This entry records density, density of states near the Fermi level and volume per atom for 11 crystals that contain tantalum. None of the values are measured: each comes from an r2SCAN+rVV10 calculation in VASP.

| crystal | structure | density (g/cm³) | DOS within 0.2 eV of the Fermi level (states/eV per atom) | volume per atom (Å³) |
|---|---|---|---|---|
| TaGe2Sb | R3m | 9.026 | 0.522 | 20.60 |
| TaW3 | Ama2 | 18.335 | 0.606 | 16.58 |
| HfTaTe4 | P2/m | 8.336 | 0.458 | 28.88 |
| TaMoTe2Se2 | P3m1 | 7.922 | 0.469 | 24.11 |
| Ta6W | Fmmm | 17.054 | 1.119 | 17.66 |
| TaAl | CsCl type | 10.503 | 0.870 | 16.44 |
| TaNb3N4 | R-3m | 9.829 | 0.455 | 10.89 |
| TaMoN | P4/nmm | 13.061 | 0.250 | 12.33 |
| TaMoSe4 | P-6m2 | 7.610 | 0.403 | 21.56 |
| TaWSe4 | P-6m2 | 8.762 | 0.404 | 21.50 |
| Zr3TaN4 | R-3m | 9.120 | 0.339 | 11.62 |

Where the density is higher, the volume per atom is mostly smaller, though not in every case. Compare TaW3 and TaNb3N4. Although TaW3 has the higher density (18.335 g/cm³, with 9.829 g/cm³ for TaNb3N4), its volume per atom is larger, at 16.58 Å³ against 10.89 Å³. Why is TaW3 denser than TaNb3N4 when its atoms take up more room? Its mean atomic mass is 183 u, against 64 u, and that is enough to outweigh the extra volume. The volume per atom is largest for HfTaTe4 (28.88 Å³) and smallest for TaNb3N4 (10.89 Å³). Taking only the 3 crystals that contain nitrogen gives a mean volume per atom of 11.61 Å³. The rest of the table gives 20.92 Å³.